Maximum shift of a host atom and defect formation energy for a set of point defects in crystals that contain platinum

Listed below are 14 point defects in crystals that contain platinum, each with its maximum shift of a host atom and defect formation energy, all calculated with PET-OMat-S as implemented in UPET.

| crystal | crystal structure | defect | max. shift of a host atom (Å) | defect formation energy (eV) |
|---|---|---|---|---|
| Sc2Pt3Si2 | Pbam | Si interstitial, cell of 29 atoms | 0.385 | 2.69 |
| Cu3Pt | Cu3Au type | Cu vacancy, cell of 31 atoms | 0.027 | 1.30 |
| NaPt3B | P6/mmm | B vacancy, cell of 29 atoms | 0.117 | 1.93 |
| NiPtSi | half-Heusler | Ni-on-Si antisite, cell of 24 atoms | 0.033 | 2.20 |
| Ni2Pt2Si3Ge | Pm | Pt vacancy (site 2 of 2), cell of 31 atoms | 0.201 | 1.93 |
| Pd2Pt2SiGe | Pmmm | Pt vacancy, cell of 23 atoms | 0.096 | 1.36 |
| Ni3Pt | Cu3Au type | C interstitial, cell of 33 atoms | 0.060 | 0.46 |
| Nb3Pt | Pm-3n | Nb-on-Pt antisite, cell of 32 atoms | 0.024 | 2.56 |
| AuPt7 | Fm-3m | Au-on-Pt antisite (next to 12 Pt), cell of 32 atoms | 0.022 | 0.30 |
| Pt2SiGe | Pm | Si-on-Ge antisite (site 2 of 4), cell of 32 atoms | 0.133 | -0.24 |
| MnPt7 | Fm-3m | Pt vacancy (site 1 of 3), cell of 31 atoms | 0.067 | 0.77 |
| PdPtTe2 | P-3m1 | Te-on-Pt antisite, cell of 36 atoms | 0.232 | 1.69 |
| Tl2Pt | I4/mcm | H interstitial, cell of 25 atoms | 0.360 | 0.16 |
| Al2Pt | antifluorite | Al vacancy, cell of 47 atoms | 0.035 | 0.84 |

At the extremes of the table are the Si interstitial in Sc2Pt3Si2, whose maximum shift of a host atom of 0.385 Å is the largest maximum shift of a host atom listed, and the Au-on-Pt antisite in AuPt7, whose maximum shift of a host atom of 0.022 Å is the smallest maximum shift of a host atom. The table offers no clear connection between the maximum shift of a host atom of a crystal and its defect formation energy.

Defect energies are reported for neutral defects, with atoms exchanged against the pure elements.